### Calculated density of states near the Fermi level and Fermi velocity of crystals that contain silicon

For 11 crystals that contain silicon, the density of states near the Fermi level and Fermi velocity listed here were obtained from calculations with rSCAN, carried out in GPAW 26.7.0. All structures used here were first relaxed with r2SCAN. The column of mean atomic mass is derived from the chemical formulae rather than from the calculations.

| crystal | structure | DOS within 0.2 eV of the Fermi level (states/eV per atom) | mean atomic mass (u) | mean Fermi velocity (×10⁵ m/s) |
|---|---|---|---|---|
| TaWSiC | R3m | 0.7 | 101.2 | 4.3 |
| TiWSiC | R3m | 0.7 | 68.0 | 3.9 |
| SiGe2 | I4/mmm | 0.4 | 57.8 | 11.6 |
| SiSn | I-4m2 | 0.4 | 73.4 | 12.7 |
| BaSi2 | CdI2 type | 0.3 | 64.5 | 5.8 |
| ZrSi | Cmcm | 0.3 | 59.7 | 5.1 |
| ZnSiN2 | P-6m2 | 0.3 | 30.4 | 5.2 |
| SiC | WC type | 0.3 | 20.0 | 11.4 |
| SiPb3 | P-4m2 | 0.2 | 162.4 | 6.6 |
| ZrSi | rock salt | 0.2 | 59.7 | 4.6 |
| Si3C | P3m1 | 0.2 | 24.1 | 4.8 |

The values of Fermi velocity lie between 3.9 ×10⁵ m/s, found for TiWSiC, and 12.7 ×10⁵ m/s, found for SiSn. For the crystals listed, knowledge of the Fermi velocity gives little indication of the mean atomic mass.